Values of volume per atom and density in crystals of space group R3m

Using SIESTA and LDA, we obtained the volume per atom and density of 11 crystals of space group R3m, listed in the table that follows.

| crystal | volume per atom (Å³) | density (g/cm³) |
|---|---|---|
| TiBiO3 | 11.857 | 8.539 |
| GePb9 | 38.584 | 8.338 |
| VTlC2 | 14.044 | 8.257 |
| Sn3Pb4Se7 | 27.340 | 7.539 |
| BiSb3Te6 | 31.424 | 7.080 |
| Zn2BiBr | 28.982 | 6.011 |
| Y2ScGaN4 | 12.044 | 6.006 |
| GeSb2Se4 | 25.229 | 5.943 |
| Sb4Te3S3 | 26.993 | 5.943 |
| ZnCdTeSe | 27.794 | 5.741 |
| Mg2SbBr | 31.350 | 3.314 |

At the top end of the volume per atom values sits GePb9 with 38.584 Å³. At the bottom end is TiBiO3 with 11.857 Å³. In this table, the density shows no clear dependence on the volume per atom.

The density follows directly from two quantities: the mean atomic mass and the volume per atom. Their ratio, taken in u per Å³ and multiplied by 1.6605, gives g/cm³. Although their volume per atom is nearly identical, 31.424 Å³ for BiSb3Te6 and 31.350 Å³ for Mg2SbBr, the two differ clearly in density, with 7.080 g/cm³ and 3.314 g/cm³.

Because LDA usually underestimates volumes by a small amount, the resulting densities are slightly too high.